Data brief: density of states at the Fermi level and formation energy of crystals with the rock-salt structure

Calculated values of density of states at the Fermi level and formation energy are given for 8 crystals with the rock-salt structure. The calculations used PBE in VASP 6.6.1.

| crystal | DOS at the Fermi level (states/eV per atom) | formation energy (eV/atom) |
|---|---|---|
| HfN | 0.3 | −1.7515 |
| ScAs | 0.1 | −1.3720 |
| VN | 0.9 | −0.9938 |
| AgF | 0.2 | −0.9485 |
| TaC | 0.3 | −0.6422 |
| VC | 0.6 | −0.4981 |
| CdTe | 0.5 | −0.2793 |
| InN | 0.0 | 0.3052 |

Of all the entries, InN has the highest formation energy, at 0.3052 eV/atom. The lowest formation energy, −1.7515 eV/atom, is found for HfN. No clear link between the formation energy and the density of states at the Fermi level appears in these data.